**Crystals of space group R3m and their Poisson's ratio, elastic constant C12, mean nearest-neighbour distance and Debye temperature**

Unnamed-code calculations with PBEsol supplied the Poisson's ratio, elastic constant C12, mean nearest-neighbour distance and Debye temperature of the 13 crystals of space group R3m tabulated below.

```
crystal,Poisson's ratio,C12 (GPa),mean nearest-neighbour distance (Å),elastic Debye temperature (K)
ZrTiSn2O6,0.34,118.92,2.0012,378.8
HfVMoC2,0.25,111.32,2.1134,550.5
LiScNCl,0.27,60.91,2.2781,499.9
Si7Sn3,0.25,44.13,2.4135,376.3
Ga3In2As2P3,0.27,42.89,2.4228,324.4
Al3GaInAs5,0.27,42.51,2.4678,331.1
AlIn4P5,0.29,47.34,2.4858,320.9
CdSnAsP,0.33,51.04,2.5297,226.2
Cd3HgSe3S,0.37,43.48,2.5756,177.0
GaAlSb2,0.26,32.75,2.6524,267.3
Cd3HgTe3S,0.35,37.18,2.6553,159.3
GeSe,0.23,27.21,2.6620,286.6
Rb4CdAsP,0.30,9.53,3.0089,141.2
```

ZrTiSn2O6 shows the highest elastic constant C12 in the table (118.92 GPa), while Rb4CdAsP shows the lowest (9.53 GPa). Crystals with a higher elastic constant C12 tend to have a smaller mean nearest-neighbour distance. Compared with Ga3In2As2P3, CdSnAsP has a higher elastic constant C12, 51.04 GPa against 42.89 GPa. Even so, its mean nearest-neighbour distance of 2.5297 Å is larger than that of Ga3In2As2P3, 2.4228 Å.